## Table of volume per atom and density for crystals of two elements

This table contains calculated volume per atom and density for 10 crystals of two elements. Method: PBE. Code: VASP. The column of mean atomic mass is obtained directly from the composition.

```
crystal   structure  volume per atom (Å³)  mean atomic mass (u)  density (g/cm³)
BaBi      CsCl type                 40.93                 173.2              7.0
ZrH5          F-43m                  6.11                  16.0              4.4
Si2Cl          R-3m                 23.88                  30.5              2.1
Si2Ge3        Fd-3m                 28.12                  54.8              3.2
AlNi5          C2/m                 11.41                  53.4              7.8
RbHg        WC type                 50.92                 143.0              4.7
Si2O           Imma                 18.88                  24.1              2.1
KAs3     Cu3Au type                 22.24                  66.0              4.9
Cu3Au4        Pm-3m                 18.84                 139.8             12.3
La2Ta          R-3m                 31.96                 152.9              7.9
```

The volume per atom ranges from 6.11 Å³ for ZrH5 to 50.92 Å³ for RbHg. A larger volume per atom mostly goes with a higher mean atomic mass in these crystals. An exception is Si2Cl: its volume per atom is larger than that of Cu3Au4 (23.88 Å³ against 18.84 Å³), yet its mean atomic mass is lower (30.5 u against 139.8 u). Another exception concerns Si2O and AlNi5. Although Si2O has a larger volume per atom than AlNi5 (18.88 Å³ against 11.41 Å³), its mean atomic mass is lower: 24.1 u against 53.4 u. Similar volume per atom does not imply similar mean atomic mass: Si2O and Cu3Au4 have values of volume per atom of 18.88 Å³ and 18.84 Å³, yet values of mean atomic mass of 24.1 u and 139.8 u.